Calculated outward shift of the neighbours and maximum shift of a host atom for carbon vacancies

Here we turn to 10 carbon vacancies. Their outward shift of the neighbours and maximum shift of a host atom, as calculated with PBE in the unnamed plane-wave code, are listed in the table that follows.

```
crystal    crystal structure                                     defect  mean outward shift of neighbours (Å)  max. shift of a host atom (Å)
Nb2AlC              P6_3/mmc                C vacancy, cell of 31 atoms                                  0.01                            0.0
TiAlWC                   R3m                C vacancy, cell of 27 atoms                                 −0.04                            0.1
Hf2CN                   C2/m                C vacancy, cell of 31 atoms                                  0.08                            0.1
Zr4WC5                  R-3m  C vacancy (site 1 of 3), cell of 29 atoms                                  0.10                            0.1
HfTiCN                   R3m                C vacancy, cell of 63 atoms                                  0.12                            0.2
In2CO                    R3m                C vacancy, cell of 27 atoms                                  0.02                            0.2
Si10GeC                   Cm                C vacancy, cell of 47 atoms                                  0.05                            0.3
CoCO3                   R-3c                C vacancy, cell of 39 atoms                                  0.34                            0.4
ZrHfAl4C5                R3m  C vacancy (site 4 of 5), cell of 32 atoms                                  0.10                            0.5
GeC                     Imm2  C vacancy (site 1 of 3), cell of 29 atoms                                  0.21                            1.6
```

In the table, the C vacancy in CoCO3 has the largest outward shift of the neighbours and the C vacancy in TiAlWC the smallest, with values of 0.34 Å and −0.04 Å respectively. The table suggests that the outward shift of the neighbours generally follows the maximum shift of a host atom: crystals whose maximum shift of a host atom is larger mostly have an outward shift of the neighbours that is larger too.

The C vacancy in In2CO is one case that doesn't fit. Its maximum shift of a host atom of 0.2 Å is larger than the 0.1 Å of the C vacancy in Zr4WC5. Its outward shift of the neighbours of 0.02 Å is smaller than the 0.10 Å of the C vacancy in Zr4WC5. Among the crystals, 3 contain aluminium. Their outward shift of the neighbours averages 0.02 Å, and that of the others averages 0.13 Å.